# Shear modulus and lattice parameter b of crystals of space group Ama2 that contain tin

PET-OMAD-S calculations in UPET supply the shear modulus and lattice parameter b for the 7 crystals of space group Ama2 that contain tin of this table.

```
crystal,shear modulus (GPa),b (Å)
CdCu2SnSe4,15.05,8.2295
ZnSnAs2,28.34,8.2557
CdCu2SnTeSe3,18.50,8.3454
Cd2SiSnAs4,23.69,8.4350
Zn2SnPbSb2As2,20.00,8.6154
ZnCuAgSnTe4,14.32,8.7698
Cu2AuSn,27.63,10.2452
```

In this table, the shear modulus and the lattice parameter b show no clear relation. For the 3 crystals that contain cadmium, the mean lattice parameter b comes to 8.3366 Å. For the others it comes to 8.9715 Å. At 10.2452 Å, the lattice parameter b of Cu2AuSn is the largest in the table. That of CdCu2SnSe4, at 8.2295 Å, is the smallest.